Below we give the lattice parameter a and density for 11 crystals of the Cu3Au type, as calculated with PBEsol in GPAW. The mean atomic mass column reflects the composition only and is not a result of the calculations.

```json
[
  {"crystal": "Ti3Ni", "a (Å)": 3.883, "density (g/cm³)": 5.7, "mean atomic mass (u)": 51},
  {"crystal": "AlFe3", "a (Å)": 3.614, "density (g/cm³)": 6.8, "mean atomic mass (u)": 49},
  {"crystal": "Zr3Cu", "a (Å)": 4.245, "density (g/cm³)": 7.3, "mean atomic mass (u)": 84},
  {"crystal": "Cr3Ge", "a (Å)": 3.622, "density (g/cm³)": 8.0, "mean atomic mass (u)": 57},
  {"crystal": "Ti3Hg", "a (Å)": 4.082, "density (g/cm³)": 8.4, "mean atomic mass (u)": 86},
  {"crystal": "Mn3Ge", "a (Å)": 3.603, "density (g/cm³)": 8.4, "mean atomic mass (u)": 59},
  {"crystal": "LiAg3", "a (Å)": 3.999, "density (g/cm³)": 8.6, "mean atomic mass (u)": 83},
  {"crystal": "CoAg3", "a (Å)": 3.940, "density (g/cm³)": 10.4, "mean atomic mass (u)": 96},
  {"crystal": "Ag3W", "a (Å)": 4.042, "density (g/cm³)": 12.8, "mean atomic mass (u)": 127},
  {"crystal": "Hf3Cu", "a (Å)": 4.220, "density (g/cm³)": 13.2, "mean atomic mass (u)": 150},
  {"crystal": "Ta3Ge", "a (Å)": 4.069, "density (g/cm³)": 15.2, "mean atomic mass (u)": 154}
]
```

The mean atomic mass and the lattice parameter a follow a common trend: where the mean atomic mass is higher, the lattice parameter a is usually larger too. Compared with Zr3Cu, Ag3W has a higher mean atomic mass (127 u against 84 u), yet a smaller lattice parameter a (4.042 Å against 4.245 Å), contrary to the trend. The 3 crystals that contain germanium have a mean lattice parameter a of 3.765 Å, and the remaining ones a mean lattice parameter a of 4.003 Å.